The gap between filled and empty levels and maximum atomic spin moment of point defects in crystals that contain indium

The entries of the following table give the gap between filled and empty levels and maximum atomic spin moment of 10 point defects in crystals that contain indium, as computed with r2SCAN+D3(BJ) in the unnamed code. The geometries were taken from an earlier relaxation with r2SCAN.

```
crystal	crystal structure	defect	gap between filled and empty levels (eV)	max. spin moment of an atom (μB)
Sc2InN3	Immm	Ge-doped, cell of 30 atoms	0.08	0.22
YScAlInO6	R3	Zn-doped, cell of 40 atoms	0.00	0.14
Ba2YInTe5	Cmc2_1	Sb-doped, cell of 36 atoms	0.46	0.35
In4CuAg3Te8	P-4	Zr-doped, cell of 32 atoms	0.00	0.57
AlGa2InAs4	P-4m2	As vacancy (next to 2 Ga and 2 In), cell of 63 atoms	0.02	0.08
Ga2InP3	I-4m2	In vacancy, cell of 29 atoms	0.00	0.12
InCuSe2	I-42d	Ru-doped, cell of 32 atoms	0.00	0.86
In4SeS5	C2	Cd-doped, cell of 40 atoms	0.00	0.14
In7As5P2	R3m	As vacancy (site 2 of 5), cell of 41 atoms	0.00	0.07
Sc3AlIn2N6	P31m	N interstitial, cell of 37 atoms	0.65	0.22
```

Comparing the gap between filled and empty levels with the maximum atomic spin moment across the table reveals no clear trend. Among all entries, the largest maximum atomic spin moment is found for Ru-doped InCuSe2 and the smallest maximum atomic spin moment for the As vacancy in In7As5P2, with values of 0.86 μB and 0.07 μB respectively.